The following table holds calculated values. It gives the band gaps for 12 crystals of space group Imm2. The calculations used mBJ in VASP. The geometries come from an earlier relaxation with r2SCAN, a separate method. The mean atomic mass is fixed by the composition. It was not calculated.

| crystal | band gap (eV) | mean atomic mass (u) |
|---|---|---|
| TaNbAs2 | 0.00 | 105.9 |
| In3Sb2As | 0.22 | 110.5 |
| SnPb2Te2Se | 0.61 | 144.5 |
| Zn2CdHg2Te5 | 1.09 | 128.2 |
| In3AsP2 | 1.16 | 80.2 |
| YSc3AlN5 | 1.22 | 32.1 |
| Ga2InN3 | 1.78 | 49.4 |
| Lu4Cu4Se7S | 1.87 | 96.2 |
| Na2Bi2SO3 | 2.46 | 68.0 |
| ZnCd2SeS2 | 2.57 | 72.2 |
| NaLaHf2O6 | 4.49 | 61.5 |
| LaYAl2O6 | 4.96 | 37.8 |

The largest band gap belongs to LaYAl2O6. The smallest band gap belongs to TaNbAs2. In most cases, the crystal with the larger band gap has the lower mean atomic mass. Compare ZnCd2SeS2 with YSc3AlN5. The band gap is larger for ZnCd2SeS2 (2.57 eV against 1.22 eV). The mean atomic mass is higher for ZnCd2SeS2 (72.2 u against 32.1 u). This runs against the tendency.